This table gives calculated values of formation energy, volume per atom and maximum zone-centre phonon frequency without LO shift for 7 crystals of four elements. The calculations were done with PET-OMAD-S in UPET. Bear in mind that the mean atomic mass needs no calculation of this kind, since it comes straight from the formula.

```
crystal            formation energy (eV/atom)  mean atomic mass (u)  volume per atom (Å³)  max. phonon at Γ, no LO shift (cm⁻¹)
YAl6GaN8 (Pm)                           -1.30                  27.0                11.414                                   810
AlInAsP (Pmm2)                          -0.33                  61.9                24.029                                   397
Sn2Pb5Se2S5 (R3m)                       -0.52                 113.7                25.891                                   218
Y6ScGaN8 (P2/m)                         -1.63                  47.5                13.312                                   592
TiVMoN3 (P3m1)                          -1.15                  39.5                 9.175                                   634
Ag3AuBi3Sb (Pmm2)                        0.07                 158.7                24.277                                   131
MgInAgSn (F-43m)                         0.00                  91.4                21.919                                   161
```

Of the crystals in the table, Ag3AuBi3Sb has the highest formation energy, at 0.07 eV/atom, and Y6ScGaN8 has the lowest, at -1.63 eV/atom. The formation energy and the maximum zone-centre phonon frequency without LO shift tend to move in opposite directions in this table, although not without exception.

Not every pair follows this. The maximum zone-centre phonon frequency without LO shift of YAl6GaN8 (810 cm⁻¹) is higher than that of Y6ScGaN8 (592 cm⁻¹), even though YAl6GaN8 has a higher formation energy, -1.30 eV/atom against -1.63 eV/atom. Averaged over the 3 crystals that contain nitrogen, the formation energy is -1.36 eV/atom, compared with -0.20 eV/atom for the remaining crystals.